## Calculated change in volume per atom and distance to the site's neighbours of point defects in crystals that contain silicon

For 12 point defects in crystals that contain silicon I ran CHGNet 0.3.0 calculations in the chgnet package. The table shows the resulting change in volume per atom and distance to the site's neighbours.

| crystal | crystal structure | defect | change in volume (%) | mean distance to neighbours (Å) |
|---|---|---|---|---|
| SnSiO4 | P2_1 | Ta-doped, cell of 24 atoms | 10.5 | 1.990 |
| SiGe2 | I-4m2 | 25% Sb | 9.0 | 2.641 |
| SiGe5N8 | Pm | 10% Ce | 4.7 | 2.154 |
| Si2GeN4 | P2_1/m | 6.25% S | 3.9 | 2.218 |
| Si4GeSnC2 | Pm | Bi-doped, cell of 32 atoms | 2.5 | 2.367 |
| TaSi2 | Fddd | 12.5% Zr | 1.6 | 2.925 |
| Y2Si2O7 | C2/m | 12.5% Ga | 1.4 | 1.838 |
| Si7Ge3 | R3m | Ga-doped, cell of 30 atoms | 0.5 | 2.501 |
| HfTiSi4 | C2/m | 4.17% Al | 0.4 | 2.728 |
| Si4Ge | Cm | 25% Ga | 0.2 | 2.462 |
| SiC | P6_3mc | 4.17% N | -0.2 | 1.921 |
| MoSiGe | I4mm | 11.1% Cu | -0.6 | 2.677 |

I get the largest distance to the site's neighbours for TaSi2 with 12.5% Zr, 2.925 Å, and the smallest distance to the site's neighbours for Y2Si2O7 with 12.5% Ga, 1.838 Å. As far as I can tell, the change in volume per atom doesn't follow the distance to the site's neighbours here, in either direction. With a distance to the site's neighbours of 2.641 Å for SiGe2 with 25% Sb and 2.677 Å for MoSiGe with 11.1% Cu, the two are close, yet the change in volume per atom comes out at 9.0 % and -0.6 %.